For 6 crystals of space group P3m1, the mean nearest-neighbour distance and density of states at the Fermi level were determined by calculation. The method was PBEsol and the code was Quantum ESPRESSO. Unlike the other columns, the mean atomic mass is determined by the formula and not by calculation.

```
crystal  mean nearest-neighbour distance (Å)  DOS at the Fermi level (states/eV per atom)  mean atomic mass (u)
ScBSb2                                  2.40                                         0.84                 74.82
VPbCO                                   1.94                                         0.20                 71.54
ScBAs2                                  2.21                                         0.65                 51.40
LaTiO3                                  2.15                                         0.51                 46.95
AlGaAsN                                 2.09                                         0.10                 46.41
ScBP2                                   2.11                                         0.61                 29.43
```

The highest density of states at the Fermi level in the table belongs to ScBSb2 (0.84 states/eV per atom), and the lowest to AlGaAsN (0.10 states/eV per atom). A higher density of states at the Fermi level is, for the most part, accompanied by a larger mean nearest-neighbour distance. VPbCO and AlGaAsN run counter to this tendency. The density of states at the Fermi level of VPbCO (0.20 states/eV per atom) exceeds that of AlGaAsN (0.10 states/eV per atom), whereas the mean nearest-neighbour distance of VPbCO (1.94 Å) is smaller than that of AlGaAsN (2.09 Å). Among the 3 crystals that contain boron, the mean density of states at the Fermi level is 0.70 states/eV per atom. The remaining crystals have a mean of 0.27 states/eV per atom.